**Calculated net spin moments per atom of crystals that contain nickel**

The following table reports calculated net spin moments per atom for 8 crystals that contain nickel, obtained with rSCAN in VASP. Prior to these calculations, the crystal structures were relaxed with r2SCAN. Unlike the other columns, the mean atomic mass does not result from the calculations and is obtained from the formula alone.

```
crystal,structure,mean atomic mass (u),net moment per atom (μB)
FeNi6Sn,P4/mmm,65.84,0.7
Cr2NiO4,spinel,32.38,0.6
CsRbNi2Cl6,P-6m2,54.85,0.4
FeNi2Ir3Si3,P3m1,92.68,0.4
Cs4CdNi3F12,R-3m,52.41,0.3
Ta2NiO6,P4_2/mnm,57.40,0.2
NiBiO3,R3m,63.13,0.2
Rb2ZnNiCl6,P-3m1,50.77,0.2
```

Across the crystals listed, the net spin moment per atom gives no reliable indication of the mean atomic mass.